The table below lists the maximum shift of a host atom and outward shift of the neighbours of 11 point defects in crystals that contain tin, as calculated with r2SCAN in the unnamed code.

| crystal | crystal structure | defect | max. shift of a host atom (Å) | mean outward shift of neighbours (Å) |
|---|---|---|---|---|
| Si3Ge3SnC | Pmm2 | Ge-on-Sn antisite, cell of 32 atoms | 0.1 | -0.13 |
| CuPd2Sn | P4/mmm | Cu-on-Sn antisite, cell of 32 atoms | 0.1 | -0.05 |
| Ba2ZrSnO6 | P4/mmm | O vacancy (next to 2 Zr), cell of 29 atoms | 0.0 | -0.01 |
| Ba3Sn2PbO9 | P-3m1 | Ba vacancy (site 2 of 2), cell of 29 atoms | 0.1 | 0.06 |
| SnPb4TeSe4 | Cm | Sn-on-Se antisite (site 2 of 4), cell of 30 atoms | 0.1 | 0.00 |
| CdSn3Se4 | R-3m | Se-on-Sn antisite (site 2 of 2), cell of 32 atoms | 0.4 | 0.04 |
| Sn4TeS7 | – | S vacancy (site 3 of 3), sheet, cell of 35 atoms | 0.3 | 0.32 |
| SiGe2Sn | P3m1 | Ge-on-Si antisite (next to 1 Ge and 3 Si), cell of 32 atoms | 0.0 | 0.04 |
| NiCuAgSn | P2_1/m | Sn vacancy, cell of 31 atoms | 2.5 | -0.29 |
| Ge3SnTe3Se | Pm | Ge vacancy (site 2 of 3), cell of 31 atoms | 0.5 | 0.05 |
| Si4Ge5Sn | R3m | Ge vacancy (site 2 of 5), cell of 29 atoms | 2.2 | -0.62 |

The largest outward shift of the neighbours in the table belongs to the S vacancy in Sn4TeS7 (0.32 Å). The smallest belongs to the Ge vacancy in Si4Ge5Sn (-0.62 Å). The maximum shift of a host atom and the outward shift of the neighbours of these crystals do not appear to be related in any clear way.